The table below contains 11 point defects in crystals that contain zirconium. For each of them it gives the maximum shift of a host atom, outward shift of the neighbours and density of states near the Fermi level, which were calculated with PBE+D3(BJ) using VASP.

| crystal | crystal structure | defect | max. shift of a host atom (Å) | mean outward shift of neighbours (Å) | DOS within 0.4 eV of the Fermi level (states/eV per atom) |
|---|---|---|---|---|---|
| ZrTe2 | CdI2 type | Te vacancy, cell of 26 atoms | 0.266 | 0.262 | 0.4 |
| Zr2Te3Se | P3m1 | Se vacancy, cell of 23 atoms | 0.049 | 0.049 | 0.4 |
| ZrWMo2S8 | Pmm2 | Mo vacancy (site 1 of 2), cell of 23 atoms | 0.665 | 0.103 | 0.2 |
| ZrMoS4 | Pmma | Zr vacancy, cell of 23 atoms | 0.604 | -0.118 | 0.6 |
| ZrHfTeS3 | P3m1 | Zr vacancy, cell of 23 atoms | 0.322 | -0.117 | 0.2 |
| ZrHfTe2S2 | Pm | Hf vacancy (site 2 of 2), cell of 23 atoms | 0.399 | -0.061 | 0.3 |
| ZrTiSe4 | P2/m | Se vacancy (next to 2 Ti and 1 Zr), cell of 23 atoms | 0.356 | 0.337 | 0.3 |
| ZrHfTe2Se2 | P2/m | Hf vacancy, cell of 23 atoms | 0.351 | 0.042 | 0.3 |
| ZrPtTeSe3 | P3m1 | Se vacancy (site 2 of 3), cell of 23 atoms | 0.126 | 0.088 | 0.3 |
| ZrSnTe4 | P2/m | Te-on-Sn antisite, cell of 24 atoms | 0.046 | 0.005 | 0.5 |
| ZrTiSe2S2 | P-3m1 | S-on-Se antisite, cell of 24 atoms | 0.040 | -0.039 | 0.2 |

Of all crystals in the table, the Mo vacancy in ZrWMo2S8 has the largest maximum shift of a host atom (0.665 Å) and the S-on-Se antisite in ZrTiSe2S2 the smallest (0.040 Å). Comparing the density of states near the Fermi level with the maximum shift of a host atom across the table, no clear pattern appears. Among the crystals, 5 contain sulfur. Their mean maximum shift of a host atom is 0.406 Å, compared with 0.199 Å for the others.